# Densities of states near the Fermi level of crystals of two elements from calculation

In a series of VASP calculations with rSCAN, the densities of states near the Fermi level were determined for 12 crystals of two elements, and the table summarizes the outcome. All calculations start from crystal structures that had been relaxed beforehand with PBE+D3(BJ). The mean atomic mass in the table is not a result of the calculations but follows directly from the chemical formula.

| crystal | structure | DOS within 0.2 eV of the Fermi level (states/eV per atom) | mean atomic mass (u) |
|---|---|---|---|
| MoS2 | R-3m | 0.325 | 53.4 |
| In2Te3 | R-3m | 0.230 | 122.5 |
| MoN | NiAs type | 0.449 | 55.0 |
| MoS2 | CdI2 type | 0.388 | 53.4 |
| MoN | zinc blende | 0.993 | 55.0 |
| MoN | WC type | 0.521 | 55.0 |
| Ga2Te3 | R-3m | 0.278 | 104.4 |
| NbS2 | P6_3/mmc | 0.838 | 52.3 |
| WS2 | CdI2 type | 0.352 | 82.7 |
| TiS2 | CdI2 type | 0.111 | 37.3 |
| MoN | I4/mmm | 0.447 | 55.0 |
| NbS2 | CdI2 type | 0.521 | 52.3 |

Comparing the mean atomic mass with the density of states near the Fermi level, we find no consistent pattern in these data. Splitting the table into the 4 crystals that contain nitrogen and the rest, we obtain mean density of states near the Fermi level values of 0.603 states/eV per atom and 0.380 states/eV per atom, respectively. Of all the crystals listed, MoN (zinc blende) shows the highest density of states near the Fermi level (0.993 states/eV per atom) and TiS2 the lowest (0.111 states/eV per atom).